**Young's modulus, elastic constant C12 and maximum zone-centre phonon frequency without LO shift in a set of crystals that contain lead**

For 7 crystals that contain lead we calculated the Young's modulus, elastic constant C12 and maximum zone-centre phonon frequency without LO shift with MACE-MPA-0, using MACE 0.3.16, and the results are collected in the following table.

\begin{tabular}{lrrrr}
\hline
crystal & structure & Young's modulus (GPa) & C12 (GPa) & max. phonon at Γ, no LO shift (cm⁻¹) \\
\hline
Si3PbC4 & P3m1 & 249.62 & 106 & 783.98 \\
ZrRuPb2O6 & Fm-3m & 146.14 & 106 & 755.90 \\
RuPbO4 & P-42\_1m & 83.79 & 100 & 573.35 \\
LaPbB12 & P4/mmm & 236.24 & 89 & 1191.00 \\
SnPbBi2O6 & R-3 & 79.29 & 81 & 558.69 \\
Ge7Pb & I-42m & 73.21 & 44 & 249.75 \\
GePb4 & R-3m & 16.63 & 25 & 157.32 \\
\hline
\end{tabular}

The highest maximum zone-centre phonon frequency without LO shift belongs to LaPbB12 (1191.00 cm⁻¹). The lowest maximum zone-centre phonon frequency without LO shift belongs to GePb4 (157.32 cm⁻¹). On the whole, the maximum zone-centre phonon frequency without LO shift goes up with the Young's modulus: where the Young's modulus is higher, the maximum zone-centre phonon frequency without LO shift tends to be higher too. Si3PbC4 and LaPbB12 go against this. Although Si3PbC4 has the higher Young's modulus of the two, 249.62 GPa against 236.24 GPa, its maximum zone-centre phonon frequency without LO shift is lower, 783.98 cm⁻¹ against 1191.00 cm⁻¹.